**Computed mean nearest-neighbour distance and density of crystals that contain gallium**

For 7 crystals that contain gallium, the table gives mean nearest-neighbour distance and density. The values come from GFN1-xTB calculations run in tblite. The column of mean atomic mass is taken from the formulas alone.

| crystal | structure | mean atomic mass (u) | mean nearest-neighbour distance (Å) | density (g/cm³) |
|---|---|---|---|---|
| Al3GaAs2P2 | Pmm2 | 45 | 2.399 | 3.5 |
| Al3Ga2As5 | C2 | 60 | 2.432 | 4.4 |
| AlGa3As3P | R3m | 61 | 2.448 | 4.4 |
| GaAlAs2 | F-43m | 62 | 2.443 | 4.5 |
| AlGa2InAs4 | R3m | 73 | 2.464 | 5.1 |
| AlGaInAs3 | Pmm2 | 73 | 2.433 | 5.1 |
| GaIn3AsN3 | Pm | 66 | 2.172 | 6.1 |

On the whole, mean atomic mass follows density: where the density is higher, the mean atomic mass tends to be higher. GaIn3AsN3 and AlGa2InAs4 go against this: GaIn3AsN3 has the higher density of the two (6.1 g/cm³ against 5.1 g/cm³), yet its mean atomic mass is lower, 66 u against 73 u. More space per atom accounts for the difference. With 23.8 Å³ per atom against 18.0 Å³ for GaIn3AsN3, AlGa2InAs4 ends up less dense, although its atoms are heavier. A mean density of 5.4 g/cm³ holds for the 3 crystals that contain indium, against 4.2 g/cm³ for the rest. GaIn3AsN3 and Al3GaAs2P2 mark the two ends of the range in density, with 6.1 g/cm³ and 3.5 g/cm³.